Crystals of space group P-6: lattice parameter c, volume per atom and density

The table lists the lattice parameter c, volume per atom and density of 7 crystals of space group P-6, calculated with MS2 in VASP.

| crystal | c (Å) | volume per atom (Å³) | density (g/cm³) |
|---|---|---|---|
| ZrWN2 | 5.8765 | 11.6 | 10.9 |
| HfWN2 | 5.8421 | 11.4 | 14.3 |
| La2Br3Cl3 | 4.4365 | 28.9 | 4.5 |
| Ca3Ag3BiP2 | 4.3324 | 21.9 | 6.0 |
| Ca3Ag3SbP2 | 4.3089 | 21.4 | 5.4 |
| Ca3Ag3AsP2 | 4.2232 | 20.3 | 5.3 |
| LaYH6O6 | 3.6737 | 9.3 | 4.2 |

The density ranges from 4.2 g/cm³ for LaYH6O6 to 14.3 g/cm³ for HfWN2. The lattice parameter c and the density tend to rise together: a larger lattice parameter c usually comes with a higher density. La2Br3Cl3 runs against this tendency: its lattice parameter c is larger than that of Ca3Ag3SbP2 (4.4365 Å against 4.3089 Å), yet its density is lower (4.5 g/cm³ against 5.4 g/cm³). Calculations of this kind do not show whether all of these crystals can be made, and some of them exist only on paper.